# Density and mean nearest-neighbour distance of crystals of space group P-6m2

With LDA in GPAW, the density and mean nearest-neighbour distance were calculated for 9 crystals of space group P-6m2. The table collects the results. The column for mean atomic mass comes straight from the formula of each crystal, not from the calculations.

```
crystal      density (g/cm³)  mean atomic mass (u)  mean nearest-neighbour distance (Å)
CaGeH4                   3.6                 19.46                                2.161
CrMoS4                   4.8                 46.03                                2.318
ReMoSe4                  8.7                 99.67                                2.499
NbMoTe2Se2               7.6                100.33                                2.637
CaSnH4                   4.4                 27.14                                2.269
HfCo6Si2Ge4              9.3                 67.60                                2.379
CaPbH4                   6.4                 41.88                                2.273
Sc4CdSnC2                5.2                 54.37                                2.466
Hf2Be2AlSb               9.3                 87.29                                2.449
```

Along CaGeH4 3.6 g/cm³, CaSnH4 4.4 g/cm³, CaPbH4 6.4 g/cm³, where one element moves down its group of the periodic table, the density goes up at every step. On the whole, mean atomic mass follows density: where the density is higher, the mean atomic mass tends to be higher.

For HfCo6Si2Ge4 and NbMoTe2Se2 the tendency is reversed: density 9.3 g/cm³ against 7.6 g/cm³, mean atomic mass 67.60 u against 100.33 u, so HfCo6Si2Ge4 has the higher density but the lower mean atomic mass. Because density is mean atomic mass over volume per atom, NbMoTe2Se2 can be less dense than HfCo6Si2Ge4 while having the heavier atoms. Each atom of NbMoTe2Se2 occupies 21.950 Å³, whereas in HfCo6Si2Ge4 it occupies 12.085 Å³. A mean density of 4.8 g/cm³ is found for the 3 crystals that contain calcium, and one of 7.5 g/cm³ for all others.